For 10 films that contain indium, the electron affinity, ionisation energy and minimum direct gap were determined by calculation. The method was RPBE and the code was GPAW. All structures had been optimised with PBE before the present calculations.

\begin{tabular}{lrrrrr}
\hline
crystal & crystal structure & film & electron affinity (eV) & ionisation energy (eV) & minimum direct gap (eV) \\
\hline
In2O3(0001) & R-3c & 7.4 Å & 4.93 & 6.554 & 1.6 \\
GaInN2(11-20) & – & 7 Å, Ga at the surface & 4.70 & 5.545 & 0.8 \\
InN(11-20) & – & 7 Å, In at the surface & 4.62 & 5.219 & 0.7 \\
GaInAsN(11-20) & P3m1 & 7.4 Å & 4.28 & 4.597 & 0.5 \\
InAlN2(11-20) & – & 7 Å, Al at the surface & 4.24 & 5.344 & 1.1 \\
InCuSeS(11-20) & R3m & 6.0 Å & 4.19 & 4.622 & 0.4 \\
InAs(10-10) & wurtzite & 11.3 Å & 4.04 & 4.701 & 0.7 \\
GaInAs2(11-20) & P3m1 & 8.4 Å & 3.86 & 5.051 & 1.2 \\
InCuTe2(11-20) & P3m1 & 4.4 Å & 3.64 & 4.808 & 1.2 \\
AlIn2AsP2(11-20) & P3m1 & 4.2 Å & 3.28 & 5.343 & 2.1 \\
\hline
\end{tabular}

A larger minimum direct gap is, for the most part, accompanied by a higher ionisation energy. Comparing GaInAs2(11-20) with GaInN2(11-20) illustrates a departure from the trend. With a minimum direct gap of 1.2 eV against 0.8 eV, GaInAs2(11-20) might be expected to follow the pattern, yet its ionisation energy of 5.051 eV is lower than the 5.545 eV found for GaInN2(11-20). In2O3(0001) shows the highest ionisation energy of the set (6.554 eV). At the other end lies GaInAsN(11-20), with 4.597 eV.